The 11 crystals that contain magnesium in the table below are compared by their density, band gap and mean nearest-neighbour distance, which were computed with VASP at the TPSS level.

| crystal | structure | density (g/cm³) | band gap (eV) | mean nearest-neighbour distance (Å) |
|---|---|---|---|---|
| MgSe | zinc blende | 3.2 | 2.82 | 2.5905 |
| Mg2AsBr | P-6m2 | 3.2 | 0.75 | 2.7209 |
| Mg3CdSe2S2 | Pm | 3.3 | 2.20 | 2.5173 |
| Mg3Te2Se | Imm2 | 3.6 | 2.33 | 2.6708 |
| Mg4Te3Se | P-4m2 | 3.6 | 2.37 | 2.7393 |
| Mg2HgSeS2 | P3m1 | 4.3 | 0.79 | 2.5208 |
| CsMgF3 | cubic perovskite | 4.8 | 7.13 | 2.2805 |
| CaMg2Bi2 | P-3m1 | 5.5 | 0.62 | 3.0124 |
| Sr2MgTeO6 | Fm-3m | 5.6 | 2.55 | 2.1197 |
| BaMg2Bi2 | P-3m1 | 5.8 | 0.66 | 3.0981 |
| MgAu | CsCl type | 10.4 | 0.00 | 2.8458 |

The band gap ranges from 0.00 eV for MgAu, which has the smallest band gap, up to 7.13 eV for CsMgF3, which has the largest band gap. Crystals with a larger mean nearest-neighbour distance tend to have a smaller band gap, although this is a general tendency and not a strict rule. An example that breaks the trend is Mg4Te3Se, whose mean nearest-neighbour distance of 2.7393 Å is larger than the 2.5208 Å of Mg2HgSeS2, but whose band gap of 2.37 eV is larger than the 0.79 eV of Mg2HgSeS2.

Calculations like these do not establish whether all of the crystals can be made in practice, and some of them exist only on paper.